Table of distance to the site's neighbours, substitution energy and change in volume per atom for cadmium-doped crystals that contain antimony

This table covers distance to the site's neighbours, substitution energy and change in volume per atom for 15 cadmium-doped crystals that contain antimony. The numbers come from calculations. They were run in VASP with PBE.

```
crystal	crystal structure	defect	mean distance to neighbours (Å)	substitution energy (eV)	change in volume (%)
Na2BiSbO6	R3	Cd-doped, cell of 40 atoms	2.43	1.30	0.01
Ga3SbAsP	P3m1	Cd-doped, cell of 24 atoms	2.59	0.48	0.93
KAg2SbS4	I-42m	Cd-doped, cell of 32 atoms	2.61	-0.17	1.29
AlInSbP	P3m1	Cd-doped, cell of 36 atoms	2.70	-0.03	-0.92
Ga2SbAs	P3m1	Cd-doped, cell of 36 atoms	2.70	0.40	0.76
AlGaSbAs	Cm	Cd-doped, cell of 32 atoms	2.72	0.55	0.84
GaInSbP	R3m	Cd-doped, cell of 28 atoms	2.72	-0.26	0.13
GaAlSb2	Cm	Cd-doped, −1.5% biaxial strain in the (11-20) plane, cell of 32 atoms	2.77	0.66	0.33
AlGa2Sb3	P3m1	Cd-doped, cell of 36 atoms	2.80	0.60	0.70
AlGaInSb3	P3m1	Cd-doped, +1% biaxial strain in the (0001) plane, cell of 24 atoms	2.82	0.43	0.22
AlIn5Sb6	Cm	Cd-doped, cell of 24 atoms	2.83	0.44	-0.58
GaInSb2	P-4m2	Cd-doped, cell of 32 atoms	2.83	0.34	0.82
AlIn2Sb3	P3m1	Cd-doped, cell of 24 atoms	2.84	0.44	0.67
InSb	zinc blende	Cd-doped, cell of 32 atoms	2.84	0.36	-0.40
LaAgPbSb	P4/nmm	Cd-doped, cell of 32 atoms	3.27	-0.16	0.43
```

In this set, the distance to the site's neighbours does not follow the substitution energy in any clear way. Split the table into two groups. The 3 crystals that contain phosphorus have a mean substitution energy of 0.06 eV. The rest average 0.43 eV. The defects are neutral. Their energies refer to atoms exchanged with the pure elements.